Calculated elastic constant C13 and minimum optical phonon frequency for crystals of space group R-3c

Calculations with PBEsol in VASP were carried out for 11 crystals of space group R-3c, and the resulting elastic constant C13 and minimum optical phonon frequency are collected in the table.

| crystal | C13 (GPa) | min. optical phonon at Γ (cm⁻¹) |
|---|---|---|
| Al2O3 | 119 | 300 |
| ScBO3 | 113 | 175 |
| GaBO3 | 109 | 215 |
| TeO3 | 83 | 198 |
| LuBS3 | 55 | 17 |
| MgGeO3 | 46 | -110 |
| ScBSe3 | 46 | 39 |
| LuBSe3 | 45 | 11 |
| CdSe3C | 35 | -54 |
| CaCS3 | 33 | -72 |
| NaS3N | 17 | -52 |

The lowest elastic constant C13 is obtained for NaS3N (17 GPa) and the highest elastic constant C13 for Al2O3 (119 GPa). On the whole, minimum optical phonon frequency increases along with elastic constant C13: where the elastic constant C13 is higher, the minimum optical phonon frequency is usually higher too. Exceptions exist, such as MgGeO3 compared with NaS3N. The elastic constant C13 of MgGeO3 (46 GPa) is higher than that of NaS3N (17 GPa), but its minimum optical phonon frequency (-110 cm⁻¹) is lower than -52 cm⁻¹. The mean elastic constant C13 is 94 GPa for the 5 crystals that contain oxygen and 38 GPa for all others in the table.

If a negative frequency is found in the phonon table, it corresponds to an imaginary mode, and the structure is then not stable in this form.